## Work function and maximum atomic spin moment of films with (100) faces

AM05 calculations with SIESTA 5.4.2 were performed for 10 films with (100) faces, and the resulting work function and maximum atomic spin moment are given in the table. The crystal structures were not relaxed in these calculations but taken from a prior relaxation with PBEsol.

| crystal | crystal structure | film | work function (eV) | max. spin moment of an atom (μB) |
|---|---|---|---|---|
| NbMnO4(100) | I-4m2 | 5.8 Å | 5.552 | 3.968 |
| Ta2FeO6(100) | P4_2/mnm | 9.6 Å | 4.955 | 3.634 |
| FeP(100) | Pnma | 10.2 Å | 4.763 | 1.143 |
| CoCu(100) | C2/m | 16.2 Å | 4.757 | 1.601 |
| RbMnTe2(100) | I-4m2 | 4.3 Å | 4.222 | 4.109 |
| Fe3Ni2(100) | C2/m | 17.0 Å | 4.193 | 2.639 |
| LaFeGe3(100) | I4mm | 4.3 Å | 3.804 | 2.336 |
| Fe4Ni(100) | C2/m | 5.7 Å | 3.799 | 2.953 |
| LaMnSi(100) | P4/nmm | 8.0 Å | 2.468 | 1.234 |
| Ba2Mn2Se2OF2(100) | I4/mmm | 6.4 Å | 2.268 | 4.298 |

- The work functions are not ordered in any evident manner by the maximum atomic spin moments.
- Among the crystals listed, Ba2Mn2Se2OF2(100) exhibits the largest maximum atomic spin moment, at 4.298 μB, while FeP(100) exhibits the smallest, at 1.143 μB.
- The mean maximum atomic spin moment is 3.967 μB for the 3 members that contain oxygen and 2.288 μB for the remainder of the set.